**Calculated density of states near the Fermi level, volume per atom, formation energy and density for crystals of space group Cm that contain germanium**

All values of density of states near the Fermi level, volume per atom, formation energy and density in this table come from PBEsol calculations performed with GPAW on 9 crystals of space group Cm that contain germanium.

| crystal | DOS within 0.2 eV of the Fermi level (states/eV per atom) | volume per atom (Å³) | formation energy (eV/atom) | density (g/cm³) |
|---|---|---|---|---|
| WSiGe | 0.16 | 14.17 | −0.219 | 11.1 |
| W2MoSi3Ge3 | 0.15 | 14.14 | −0.286 | 10.0 |
| WMoSi2Ge2 | 0.14 | 14.12 | −0.312 | 9.4 |
| Ge5Sn3 | 0.11 | 27.05 | 0.087 | 5.5 |
| Si5GeC4 | 0.11 | 11.95 | 0.026 | 3.6 |
| SiGe3Pb2 | 0.11 | 27.71 | 0.241 | 6.6 |
| SiGe3Sn4 | 0.11 | 28.07 | 0.049 | 5.3 |
| Ge9C | 0.07 | 20.36 | 0.209 | 5.4 |
| Ge7Sn | 0.03 | 24.30 | 0.044 | 5.4 |

Crystals with a higher formation energy tend to have a larger volume per atom as well. This does not hold for Si5GeC4 compared with W2MoSi3Ge3. With a higher formation energy, 0.026 eV/atom versus −0.286 eV/atom, Si5GeC4 nonetheless has a smaller volume per atom, 11.95 Å³ versus 14.14 Å³.

Another exception concerns Ge9C and SiGe3Sn4: Ge9C has the higher formation energy of the two (0.209 eV/atom versus 0.049 eV/atom), yet its volume per atom (20.36 Å³) is smaller than that of SiGe3Sn4 (28.07 Å³). On average, crystals that contain tin (3 of them) show a volume per atom of 26.47 Å³, and the others one of 17.07 Å³.